Below are maximum atomic spin moment and volume per atom of 7 crystals that contain strontium. They come from PBE+U calculations run in VASP. The mean atomic mass comes directly from the formula, not from the calculations.

| crystal | structure | max. spin moment of an atom (μB) | mean atomic mass (u) | volume per atom (Å³) |
|---|---|---|---|---|
| Sr3VRuO7 | I4mm | 1.0 | 43.9 | 13.16 |
| SrNiF4 | Cmc2_1 | 1.8 | 37.1 | 13.96 |
| Sr5V3Fe2O14 | P-3m1 | 3.7 | 38.6 | 14.12 |
| Sr7FeIr2O12 | R32 | 4.2 | 56.6 | 14.60 |
| Sr2Ti2MnO7 | P-42_1m | 4.5 | 36.5 | 16.45 |
| SrMn2Si2O7 | Cmcm | 4.6 | 30.5 | 14.67 |
| Sr2MnB6O12 | R-3 | 4.7 | 23.2 | 11.53 |

The mean atomic mass and the maximum atomic spin moment tend to move in opposite directions. One exception involves Sr7FeIr2O12 and SrNiF4. Of the two, Sr7FeIr2O12 has the higher mean atomic mass, 56.6 u to 37.1 u. Its maximum atomic spin moment, at 4.2 μB, is larger than the 1.8 μB of SrNiF4. Calculations of this kind do not show whether all of these crystals can be made. Some exist only on paper.